For 6 crystals that contain phosphorus, the longitudinal speed of sound and density were computed with r2SCAN+D4, using VASP 6.6.1. The results are given in the table. No calculation was needed for the mean atomic mass, since it follows from the formula.

| crystal | structure | longitudinal speed of sound (km/s) | density (g/cm³) | mean atomic mass (u) |
|---|---|---|---|---|
| AlB2AsP2 | I-4m2 | 8.67 | 3.4 | 30.91 |
| AlP | zinc blende | 8.27 | 2.4 | 28.98 |
| AlGaIn2As2P2 | Pmm2 | 5.18 | 4.7 | 67.27 |
| In2AsP | R-3m | 4.47 | 6.4 | 83.88 |
| InP | zinc blende | 4.93 | 4.8 | 72.90 |
| GaP | zinc blende | 6.40 | 4.2 | 50.35 |

The longitudinal speed of sound and the mean atomic mass tend to move in opposite directions here: a higher longitudinal speed of sound usually comes with a lower mean atomic mass. Compare AlB2AsP2 with AlP. Although AlB2AsP2 has the higher longitudinal speed of sound (8.67 km/s versus 8.27 km/s), its mean atomic mass of 30.91 u is higher than the 28.98 u of AlP. Of all the crystals listed, AlB2AsP2 has the highest longitudinal speed of sound, at 8.67 km/s. The lowest value belongs to In2AsP, at 4.47 km/s.